Effective electron mass and mean nearest-neighbour distance of crystals that contain lead: Calculated Values

Calculated with rVV10 in the unnamed code, the effective electron mass and mean nearest-neighbour distance of 13 crystals that contain lead are collected in the table below.

```
crystal        structure  electron mass (mₑ)  mean nearest-neighbour distance (Å)
PbS            rock salt               0.151                               3.0151
SnPbBr4           P4/nmm               0.315                               2.9812
ScPbAsBr2          P-6m2               0.316                               2.9005
Pb2SeS              Amm2               0.149                               2.8107
SnPbCl4           P4/nmm               0.364                               2.8078
Ge4Sn2Pb2SeS7         Cm               0.337                               2.5473
SnPbF4            P4/nmm               0.666                               2.3131
ZnPb2F6           I4/mmm               0.827                               2.2387
MgPbO2              P4mm               0.356                               2.1610
GePbF4              P2_1               1.130                               2.1128
ScTaPb2O6           Pmm2               0.328                               2.0763
TiSnPb2O6           P4mm               0.465                               2.0696
PbSeO3            P2_1/m               0.480                               1.9047
```

The largest effective electron mass in the table belongs to GePbF4, at 1.130 mₑ, and the smallest to Pb2SeS, at 0.149 mₑ. Crystals with a larger mean nearest-neighbour distance mostly have a smaller effective electron mass. Compare SnPbF4 with ScTaPb2O6: the mean nearest-neighbour distance is 2.3131 Å against 2.0763 Å, while the effective electron mass is 0.666 mₑ against 0.328 mₑ, so SnPbF4 has the larger effective electron mass despite the larger mean nearest-neighbour distance. Likewise, the mean nearest-neighbour distance of ZnPb2F6 is larger than that of TiSnPb2O6, 2.2387 Å against 2.0696 Å, yet the effective electron mass of ZnPb2F6 is larger, 0.827 mₑ against 0.465 mₑ. Of the crystals listed, 3 contain fluorine. Their mean effective electron mass is 0.874 mₑ, while that of the others is 0.326 mₑ. For GePbF4, the mean nearest-neighbour distance is 2.1128 Å and the effective electron mass 1.130 mₑ. For ScTaPb2O6, these are 2.0763 Å and 0.328 mₑ, close in the first but not in the second. In the series SnPbF4 0.666 mₑ, SnPbCl4 0.364 mₑ, SnPbBr4 0.315 mₑ, one element moves down a group, and the effective electron mass falls at each step.